This table holds calculated densities of states near the Fermi level for 16 crystals that contain germanium, obtained with PBE in VASP 6.6.1. The geometries used here came from an earlier relaxation with r2SCAN. The mean atomic mass followed directly from the chemical formula.

| crystal | DOS within 0.2 eV of the Fermi level (states/eV per atom) | mean atomic mass (u) |
|---|---|---|
| ZrTi3Si2Ge2 (Pm) | 0.39 | 55 |
| Sc2Ge2B (I4/mmm) | 0.52 | 49 |
| Hf3Ge2 (P4/mbm) | 0.70 | 136 |
| Si3GeSn (R3m) | 0.04 | 55 |
| GeSnPb3 (Cm) | 0.24 | 163 |
| WGeSn (C2/m) | 0.32 | 125 |
| SiGeSn (Imm2) | 0.08 | 73 |
| In2CdGeO6 (P-6m2) | 0.08 | 51 |
| ZrSi3Ge2C2 (Amm2) | 0.24 | 43 |
| TiWGe (C2/m) | 0.40 | 101 |
| BaHfGe2Cl (Cc) | 0.38 | 99 |
| Si3Ge2SnC2 (Amm2) | 0.22 | 47 |
| Ge5Sn3 (Pm) | 0.12 | 90 |
| Pd2Ru3Si3Ge2 (Cmmm) | 0.33 | 75 |
| Cd3GeS4 (R3m) | 0.10 | 67 |
| NbSi3Ge2C2 (Amm2) | 0.33 | 43 |

The lowest density of states near the Fermi level in the table belonged to Si3GeSn (0.04 states/eV per atom), the highest to Hf3Ge2 (0.70 states/eV per atom). Across the table, the mean atomic mass gave no clear indication of the density of states near the Fermi level. The mean density of states near the Fermi level was 0.17 states/eV per atom for the 6 crystals that contain tin, against 0.35 states/eV per atom for the rest.